Using VASP 6.6.1 with rSCAN, the band gaps were calculated for 9 crystals that contain magnesium, and the table below presents them side by side. The structures used here were not relaxed with the same method but had been relaxed beforehand with r2SCAN. Unlike the other columns, the mean atomic mass is not computed from the calculations. It is fixed by the formula alone.

```
crystal	structure	mean atomic mass (u)	band gap (eV)
MgZn6CdO8	Pm	41.1	1.161
Mg3Zn5Te8	Pmm2	88.8	1.962
Mg2SeS	Fmmm	39.9	2.688
Mg2SeS	C2/c	39.9	2.767
MgZnO2	Cmmm	30.4	2.575
Mg2ZnCdO4	P3m1	36.3	1.430
Mg2Zn3CdO6	Cm	37.8	1.680
SrMg2As2	P-3m1	57.2	1.684
MgMoN2	P6_3/mmc	37.1	0.841
```

Mg2SeS (C2/c) stands out with a band gap of 2.767 eV, the largest in the table, while the band gap of MgMoN2, at 0.841 eV, is the smallest. No clear trend emerges when the mean atomic mass is set against the band gap for the crystals listed here. Averaged over the 3 crystals that contain cadmium, the band gap comes to 1.424 eV. The remaining crystals give a mean of 2.086 eV.